We calculated the density of states near the Fermi level and work function for 10 films that contain silicon, using r2SCAN in the unnamed plane-wave code, and collected the results in the table that follows.

```json
[
  {"crystal": "MoSiC2(11-20)", "crystal structure": "P6_3mc", "film": "4.6 Å", "DOS within 0.2 eV of the Fermi level (states/eV per atom)": 0.31, "work function (eV)": 4.722},
  {"crystal": "NiPdSiGe(100)", "crystal structure": "Pmn2_1", "film": "10.3 Å", "DOS within 0.2 eV of the Fermi level (states/eV per atom)": 0.35, "work function (eV)": 4.636},
  {"crystal": "BaSi2(10-11)", "crystal structure": "P6/mmm", "film": "8.7 Å", "DOS within 0.2 eV of the Fermi level (states/eV per atom)": 0.37, "work function (eV)": 3.045},
  {"crystal": "ZrTiSi2(010)", "crystal structure": "Pmn2_1", "film": "20.3 Å", "DOS within 0.2 eV of the Fermi level (states/eV per atom)": 0.43, "work function (eV)": 2.522},
  {"crystal": "CoSi2(111)", "crystal structure": "fluorite", "film": "15.3 Å", "DOS within 0.2 eV of the Fermi level (states/eV per atom)": 0.44, "work function (eV)": 5.235},
  {"crystal": "Co2NiSi6(11-20)", "crystal structure": "P-3m1", "film": "5.7 Å", "DOS within 0.2 eV of the Fermi level (states/eV per atom)": 0.49, "work function (eV)": 4.937},
  {"crystal": "TiSi2(001)", "crystal structure": "Fddd", "film": "12.7 Å", "DOS within 0.2 eV of the Fermi level (states/eV per atom)": 0.53, "work function (eV)": 3.558},
  {"crystal": "TiSiGe(001)", "crystal structure": "P2/c", "film": "12.0 Å", "DOS within 0.2 eV of the Fermi level (states/eV per atom)": 0.53, "work function (eV)": 4.747},
  {"crystal": "Ba5SrAl4Si4(010)", "crystal structure": "–", "film": "10 Å, Sr at the surface", "DOS within 0.2 eV of the Fermi level (states/eV per atom)": 0.60, "work function (eV)": 2.876},
  {"crystal": "Th2SiGe(010)", "crystal structure": "Pmc2_1", "film": "5.9 Å", "DOS within 0.2 eV of the Fermi level (states/eV per atom)": 1.06, "work function (eV)": 3.140}
]
```

Th2SiGe(010) comes out with the highest density of states near the Fermi level in the table, 1.06 states/eV per atom, while MoSiC2(11-20) has the lowest, 0.31 states/eV per atom. Knowing the density of states near the Fermi level of a crystal here doesn't tell you much about its work function, since the two aren't related in any obvious way. Of the crystals here, 3 contain germanium. Their mean density of states near the Fermi level is 0.65 states/eV per atom, against 0.45 states/eV per atom for the others.